GPAW was used to calculate band gaps at the LDA level for 6 crystals of space group Cmcm that contain tin, and the table reports the values obtained. Structural relaxation was performed separately, with PBEsol. The column for mean atomic mass is derived from the composition alone.

| crystal | band gap (eV) | mean atomic mass (u) |
|---|---|---|
| CaSn | 0.0 | 79.4 |
| Li4SnO4 | 2.7 | 23.4 |
| Na2SnO3 | 1.9 | 35.4 |
| SnSbClO2 | 1.4 | 61.6 |
| AgAu2Sn | 0.0 | 155.1 |
| Sn | 0.0 | 118.7 |

Crystals with a larger band gap mostly have a lower mean atomic mass. Splitting the table into the 3 crystals that contain oxygen and the remainder gives mean band gaps of 2.0 eV and 0.0 eV, respectively. With LDA, calculated band gaps usually fall below the measured values.